Crystals of three elements compared by Young's modulus, bulk modulus and effective hole mass

The table lists Young's modulus, bulk modulus and effective hole mass for 9 crystals of three elements, calculated with PBE in SIESTA 5.4.2. The mean atomic mass is taken from the formula, not computed.

| crystal | structure | mean atomic mass (u) | Young's modulus (GPa) | bulk modulus (GPa) | hole mass (mₑ) |
|---|---|---|---|---|---|
| Zn4CdS5 | I-4m2 | 53.4 | 73.3 | 76.3 | 0.376 |
| RuOsP4 | P2_1/c | 69.2 | 354.4 | 198.3 | 0.410 |
| ScInN2 | R-3m | 46.9 | 255.7 | 175.7 | 0.427 |
| LaH2F | P4/mmm | 40.0 | 34.6 | 37.4 | 0.583 |
| KNa3I4 | Pm-3m | 77.0 | 20.4 | 16.0 | 0.874 |
| Cs4I3Cl | Im-3m | 118.5 | 20.7 | 15.3 | 0.876 |
| Cs4ICl3 | Im-3m | 95.6 | 22.9 | 18.3 | 0.949 |
| Cs4IBr3 | Im-3m | 112.3 | 22.1 | 16.8 | 0.979 |
| LiBiO3 | R-3 | 52.8 | 57.8 | 56.9 | 3.394 |

- Of all entries, RuOsP4 reaches the highest Young's modulus, 354.4 GPa, while KNa3I4 has the lowest Young's modulus, 20.4 GPa.
- Crystals with a higher Young's modulus tend to have a higher bulk modulus.
- An exception: Cs4I3Cl has a higher Young's modulus than KNa3I4 (20.7 GPa against 20.4 GPa), yet its bulk modulus is lower (15.3 GPa against 16.0 GPa).
- Crystals that contain iodine (4 in the table) average 21.5 GPa in Young's modulus, while the others average 155.2 GPa.